### Calculated band gap and mean nearest-neighbour distance of sheets that contain tellurium

Here we collect 9 sheets that contain tellurium together with their band gap and mean nearest-neighbour distance. Every value was calculated with r2SCAN, using VASP.

| crystal | band gap (eV) | mean nearest-neighbour distance (Å) |
|---|---|---|
| TaMoTe4 | 0.00 | 2.7469 |
| ZrTiPt2Te4Se4 | 0.40 | 2.5753 |
| Cr2PTe2 | 0.00 | 2.5735 |
| ZrHf3Te2Se4S2 | 0.43 | 2.6402 |
| InSnSbTe4 | 0.43 | 3.0278 |
| Nb2Te3S | 0.00 | 2.6178 |
| SnBi2Te4 | 0.97 | 3.1068 |
| Mo3TeSe5 | 1.45 | 2.5512 |
| Al4In2Te3Se3 | 2.08 | 2.5468 |

For these crystals, the band gap does not rise or fall in any regular way with the mean nearest-neighbour distance. Of all the crystals in the table, SnBi2Te4 has the largest mean nearest-neighbour distance, 3.1068 Å, and Al4In2Te3Se3 the smallest, 2.5468 Å. With mean nearest-neighbour distances of 2.5735 Å and 2.5512 Å, Cr2PTe2 and Mo3TeSe5 are almost alike in this respect, yet the band gap is 0.00 eV for the one and 1.45 eV for the other.